Calculated longitudinal speed of sound, Young's modulus, volume per atom and formation energy for crystals that contain zinc

What follows are calculated longitudinal speed of sound, Young's modulus, volume per atom and formation energy for 6 crystals that contain zinc. I did the calculations in SevenNet at the SevenNet-0 level.

```
crystal      structure  longitudinal speed of sound (km/s)  Young's modulus (GPa)  volume per atom (Å³)  formation energy (eV/atom)
Mg3ZnO4          Pm-3m                                7.75                 206.84                  9.79                       −2.39
MgZnGeSnO6          R3                                6.14                 143.72                 11.05                       −1.85
CaZn2O3         I4/mmm                                6.21                 137.12                 11.52                       −1.84
ZrZn3       Cu3Au type                                4.67                 100.32                 16.84                       −0.26
Mg2ZnCd3S6        P2/m                                4.08                  58.66                 19.84                       −0.78
MgZn2CdTe4          Cm                                3.32                  33.65                 32.37                       −0.59
```

The spread in longitudinal speed of sound is set by Mg3ZnO4, at 7.75 km/s, and MgZn2CdTe4, at 3.32 km/s. Where the longitudinal speed of sound is higher, the volume per atom is mostly smaller. Compare CaZn2O3 with MgZnGeSnO6. The longitudinal speed of sound of CaZn2O3 is 6.21 km/s, that of MgZnGeSnO6 6.14 km/s, but the volume per atom of CaZn2O3, 11.52 Å³, is larger than that of MgZnGeSnO6, 11.05 Å³. For the 3 crystals that contain oxygen I get a mean longitudinal speed of sound of 6.70 km/s, against 4.02 km/s for all the others.